Calculations with PET-OMat-S in UPET were carried out for 9 crystals that contain tantalum, and the resulting elastic constant C33, Young's modulus and mean nearest-neighbour distance are tabulated below.

| crystal | structure | C33 (GPa) | Young's modulus (GPa) | mean nearest-neighbour distance (Å) |
|---|---|---|---|---|
| Ta2In3 | P4/m | 165.7 | 93.51 | 2.91 |
| TaRuCN | P3m1 | 521.6 | 135.11 | 2.12 |
| Ta3Co2NiSi3 | P3m1 | 270.7 | 169.47 | 2.40 |
| Ta2VC3 | P-6 | 563.7 | 238.40 | 2.12 |
| Ba2TaAlO6 | P4/mmm | 196.0 | 247.31 | 2.15 |
| TaNb4P5 | P-6m2 | 436.8 | 291.70 | 2.55 |
| Zr2TiTaN4 | P4/mmm | 535.1 | 332.44 | 2.24 |
| Ta3Nb2VN6 | P-6 | 592.3 | 391.12 | 2.07 |
| Ta2Nb3WC3N3 | P31m | 557.0 | 401.18 | 2.20 |

The mean nearest-neighbour distance ranges from 2.07 Å for Ta3Nb2VN6 to 2.91 Å for Ta2In3. A tendency can be seen in the table: where the mean nearest-neighbour distance is larger, the elastic constant C33 is usually lower. Exceptions do occur. For TaNb4P5, a mean nearest-neighbour distance of 2.55 Å is found together with an elastic constant C33 of 436.8 GPa, and for Ba2TaAlO6, a mean nearest-neighbour distance of 2.15 Å together with an elastic constant C33 of 196.0 GPa. Thus TaNb4P5 has the larger mean nearest-neighbour distance, but its elastic constant C33 is higher. A further exception is given by Ta2Nb3WC3N3 and TaRuCN: Ta2Nb3WC3N3 has the larger mean nearest-neighbour distance (2.20 Å against 2.12 Å), yet its elastic constant C33 of 557.0 GPa is higher than the 521.6 GPa found for TaRuCN. If Ta2VC3 is compared with Ba2TaAlO6, the values of mean nearest-neighbour distance, 2.12 Å and 2.15 Å, are seen to be close, while those of elastic constant C33, 563.7 GPa and 196.0 GPa, are not.